**The band gaps of crystals of space group P-43m that contain sulfur**

This table brings together 6 crystals of space group P-43m that contain sulfur and reports their band gaps, which we compute with WC in Elk 10.4.9. The structures we use had previously been relaxed with a different method, PBEsol. The mean atomic mass does not come from the calculations but follows directly from the formula.

```
crystal  band gap (eV)  mean atomic mass (u)
Hg4Se3S           0.00                   134
Hg4SeS3           0.00                   122
NbAg3S4           1.67                    68
TaCu3S4           1.89                    62
NbCu3S4           1.65                    51
Li3NbS4           2.80                    30
```

A larger band gap usually goes with a lower mean atomic mass, although the trend is not strict. Compare NbAg3S4 with NbCu3S4: the band gap of NbAg3S4, 1.67 eV, exceeds that of NbCu3S4, 1.65 eV, yet the mean atomic mass of NbAg3S4, 68 u, is higher than the 51 u of NbCu3S4. Averaged over the 3 crystals that contain niobium, the band gap comes to 2.04 eV, compared with 0.63 eV for the rest.